# Point defects in crystals that contain ruthenium: outward shift of the neighbours, maximum shift of a host atom and defect formation energy

Listed here are 7 point defects in crystals that contain ruthenium together with their outward shift of the neighbours, maximum shift of a host atom and defect formation energy. The calculations used r2SCAN as implemented in the unnamed plane-wave code.

\begin{tabular}{lrrrrr}
\hline
crystal & crystal structure & defect & mean outward shift of neighbours (Å) & max. shift of a host atom (Å) & defect formation energy (eV) \\
\hline
Al3CuRu2 & P4/mmm & Al-on-Cu antisite, cell of 24 atoms & 0.02 & 0.111 & 0.33 \\
RuB2 & Pmmn & B-on-Ru antisite, cell of 24 atoms & -0.07 & 0.123 & 4.90 \\
RhRu3 & P-6m2 & Rh-on-Ru antisite (next to 12 Ru), cell of 36 atoms & 0.01 & 0.012 & 0.20 \\
NiRuSi2 & P2\_1 & Si-on-Ni antisite, cell of 32 atoms & 0.04 & 0.217 & 3.09 \\
ThRu2 & I4\_1/amd & Ru-on-Th antisite, +1\% biaxial strain in the (001) plane, cell of 24 atoms & -0.12 & 0.252 & 2.82 \\
V15Ru & Pm-3m & V vacancy (site 2 of 4), cell of 31 atoms & -0.10 & 0.102 & 2.23 \\
TiRuO4 & P-42\_1m & Ti-on-Ru antisite, cell of 24 atoms & -0.02 & 0.091 & -6.39 \\
\hline
\end{tabular}

The B-on-Ru antisite in RuB2 and the Ti-on-Ru antisite in TiRuO4 mark the two ends of the range in defect formation energy, with 4.90 eV and -6.39 eV. As a rule, the entries with a larger maximum shift of a host atom are also those with a higher defect formation energy. Compare the Ru-on-Th antisite in ThRu2 with the B-on-Ru antisite in RuB2. The Ru-on-Th antisite in ThRu2 has the larger maximum shift of a host atom, 0.252 Å against 0.123 Å, and still its defect formation energy of 2.82 eV is lower than the 4.90 eV of the B-on-Ru antisite in RuB2.